This table covers 10 crystals of 5 elements. For each crystal it gives Young's modulus and longitudinal speed of sound. The values come from PET-OMat-S calculations run in UPET 0.3.1.

\begin{tabular}{lrrr}
\hline
crystal & structure & Young's modulus (GPa) & longitudinal speed of sound (km/s) \\
\hline
Ta2Nb3WC3N3 & P31m & 401.2 & 6.75 \\
TaNb3Ge4Bi2Sb2 & I4mm & 170.9 & 4.62 \\
AlGa3SbAsP2 & Pm & 94.9 & 5.10 \\
LaEuVPO8 & I-4m2 & 92.0 & 5.47 \\
ZnGa2CdCu2S6 & P1 & 78.0 & 4.98 \\
In2CdSnAsP3 & Cm & 75.2 & 4.40 \\
TiAlIn4As5P & Cm & 58.8 & 4.18 \\
Mg3Zn3TeSe3S2 & P31m & 53.0 & 4.47 \\
Mg2Hg6Te6SeS & R3m & 34.7 & 2.82 \\
ZnCd3PbTe4Se & C222 & 20.9 & 2.81 \\
\hline
\end{tabular}

The Young's modulus is highest for Ta2Nb3WC3N3 (401.2 GPa) and lowest for ZnCd3PbTe4Se (20.9 GPa). As a rule, the longitudinal speed of sound is higher in crystals whose Young's modulus is higher. Compare TaNb3Ge4Bi2Sb2 with LaEuVPO8. The Young's modulus is 170.9 GPa for TaNb3Ge4Bi2Sb2 and 92.0 GPa for LaEuVPO8, so it is higher for TaNb3Ge4Bi2Sb2. The longitudinal speed of sound is 4.62 km/s for TaNb3Ge4Bi2Sb2 and 5.47 km/s for LaEuVPO8, which is lower for TaNb3Ge4Bi2Sb2. Averaged over the 3 crystals that contain selenium, the Young's modulus is 36.2 GPa. Averaged over the others, it is 138.7 GPa.